# Crystals that contain oxygen: minimum direct gap and formation energy

The table lists the minimum direct gap and formation energy of 14 crystals that contain oxygen, calculated with PBEsol in Quantum ESPRESSO. The column for mean atomic mass was derived from the chemical formula, not calculated. Some of these crystals exist only on paper, and calculations of this kind did not establish whether all of them can be made.

| crystal | mean atomic mass (u) | minimum direct gap (eV) | formation energy (eV/atom) |
|---|---|---|---|
| Na3LiO2 (R-3m) | 18.0 | 1.1 | -1.12 |
| Li2TiO3 (Immm) | 18.3 | 2.4 | -2.72 |
| LiScO2 (P4_12_12) | 21.0 | 4.3 | -2.92 |
| ScZn2Al3O8 (R-3m) | 27.5 | 3.6 | -2.74 |
| YScO3 (R-3c) | 36.4 | 3.8 | -3.57 |
| NbNO (P2_1/c) | 41.0 | 1.7 | -1.90 |
| Li2NbBiO6 (Fm-3m) | 41.2 | 0.9 | -1.69 |
| NaTi2BiO6 (R3) | 42.4 | 2.8 | -2.50 |
| Ca3HfSnO7 (I4mm) | 44.1 | 3.5 | -2.80 |
| LiTa2HO6 (R3) | 46.6 | 3.7 | -2.29 |
| ScSb5O12 (R-3m) | 47.0 | 3.1 | -1.59 |
| Rb2Zr2O5 (P4/mmm) | 48.2 | 1.9 | -2.76 |
| Sr3LaTa3O12 (R3m) | 59.8 | 3.3 | -3.16 |
| AgSbSO (P3m1) | 69.4 | 1.5 | -0.38 |

Of all entries, the formation energy of AgSbSO was highest (-0.38 eV/atom), and that of YScO3 was lowest (-3.57 eV/atom). Crystals with a higher formation energy mostly had a smaller minimum direct gap.

Against this tendency, the minimum direct gap of LiTa2HO6 (3.7 eV) was larger than that of Rb2Zr2O5 (1.9 eV), even though its formation energy was higher (-2.29 eV/atom against -2.76 eV/atom). Although ScZn2Al3O8 and Rb2Zr2O5 were nearly matched in formation energy (-2.74 eV/atom against -2.76 eV/atom), the minimum direct gap came out at 3.6 eV for ScZn2Al3O8 and 1.9 eV for Rb2Zr2O5.